### Table of density and mean nearest-neighbour distance, crystals that contain copper

For 13 crystals that contain copper, the density and mean nearest-neighbour distance were calculated with PBEsol in VASP. The values are given below. The column of mean atomic mass was obtained from the formula alone.

| crystal | structure | density (g/cm³) | mean nearest-neighbour distance (Å) | mean atomic mass (u) |
|---|---|---|---|---|
| LiGa2CuS4 | I-4 | 3.723 | 2.294 | 42.27 |
| BaCuF4 | Cmc2_1 | 5.459 | 2.085 | 46.14 |
| Cu4I3Cl | P-43m | 5.733 | 2.432 | 83.79 |
| CuSe | P6_3/mmc | 6.083 | 2.347 | 71.26 |
| Al4Ni5Cu3 | P3m1 | 7.088 | 2.433 | 49.34 |
| LuCuSbI | P3m1 | 7.099 | 2.625 | 121.79 |
| Fe2CoCu | P4/mmm | 8.832 | 2.496 | 58.54 |
| Cu2AgSn | Heusler | 9.583 | 2.710 | 88.42 |
| Lu2CuO4 | I4/mmm | 9.734 | 2.068 | 68.21 |
| CoCu2Ag2 | R3m | 9.918 | 2.600 | 80.35 |
| CuAuSb2 | P-3m1 | 9.988 | 2.688 | 126.01 |
| CuRu | CsCl type | 11.024 | 2.525 | 82.31 |
| Cu5Au2 | C2/m | 12.862 | 2.548 | 101.67 |

Cu2AgSn has the largest mean nearest-neighbour distance (2.710 Å) and Lu2CuO4 the smallest mean nearest-neighbour distance (2.068 Å). A tendency is seen for the mean nearest-neighbour distance to be larger in crystals whose mean atomic mass is higher. Cu4I3Cl and Fe2CoCu run against this. Cu4I3Cl has the higher mean atomic mass (83.79 u against 58.54 u), but its mean nearest-neighbour distance, 2.432 Å, is smaller than the 2.496 Å of Fe2CoCu.